Density of states near the Fermi level, formation energy and mean nearest-neighbour distance of crystals that contain niobium

For 13 crystals that contain niobium I calculated the density of states near the Fermi level, formation energy and mean nearest-neighbour distance with PBEsol, running the calculations in VASP. The table lists the results. The column with the mean atomic mass comes from the formulas, not from the calculations.

```
crystal	mean atomic mass (u)	DOS within 0.2 eV of the Fermi level (states/eV per atom)	formation energy (eV/atom)	mean nearest-neighbour distance (Å)
Zr2NbN3 (Immm)	52.90	0.36	-1.72	2.24
Zr2NbN3 (P-3m1)	52.90	0.36	-1.72	2.24
Sc5Nb (Pmm2)	52.95	1.43	0.09	2.90
HfTi2Nb2N5 (R3m)	53.01	0.37	-1.66	2.16
TaNbAl6 (C2/m)	54.47	0.14	-0.38	2.70
NbSn2SbO6 (Pmm2)	54.81	0.24	-1.57	2.03
Nb4P3C (Pmmm)	59.57	0.57	-0.59	2.36
NbAl (I4_1/amd)	59.94	0.54	-0.24	2.76
NbAlCoRu (P4mm)	69.97	0.71	-0.43	2.58
NbZn3 (Cu3Au type)	72.26	0.34	-0.17	2.74
Nb2SnS (Imm2)	84.15	0.42	-0.48	2.56
HfTa3NbC5 (I4mm)	87.43	0.31	-0.74	2.22
TaNbGe (P3m1)	115.50	0.52	0.01	2.62
```

Most crystals with a larger mean nearest-neighbour distance also come out with a higher formation energy. Compare Zr2NbN3 (Immm) with NbSn2SbO6. With 2.24 Å against 2.03 Å, Zr2NbN3 (Immm) has a larger mean nearest-neighbour distance, yet its formation energy of -1.72 eV/atom is lower than the -1.57 eV/atom of NbSn2SbO6.